## Sheets that contain tin: energy above the bulk and mean nearest-neighbour distance

The energy above the bulk and mean nearest-neighbour distance of 12 sheets that contain tin were calculated with SevenNet-0+D3(BJ), using SevenNet, and are given in the table.

| crystal | form | energy above the bulk (J/m²) | mean nearest-neighbour distance (Å) |
|---|---|---|---|
| HgSnSe2 | 3 layers | 0.410 | 2.701 |
| Zr2PtSnS8 | single layer | 0.453 | 2.479 |
| MgSn3O4 | single layer | 0.376 | 2.100 |
| SnS2 | single layer | 0.279 | 2.583 |
| BaSnF4 | single layer | 0.213 | 2.347 |
| GeSn3Se7S | single layer | 0.303 | 2.623 |
| HfSnSe2S2 | single layer | 0.347 | 2.592 |
| PtSn2S6 | single layer | 0.386 | 2.463 |
| GeSn2Se6 | 2 layers | 0.302 | 2.611 |
| SnSeS | 4 layers | 0.335 | 2.644 |
| SnSe2 | 2 layers | 0.336 | 2.731 |
| Sn3Se2S4 | single layer | 0.289 | 2.605 |

Here mean nearest-neighbour distance says little about energy above the bulk. Of all entries, Zr2PtSnS8 has the highest energy above the bulk, 0.453 J/m², and BaSnF4 the lowest energy above the bulk, 0.213 J/m².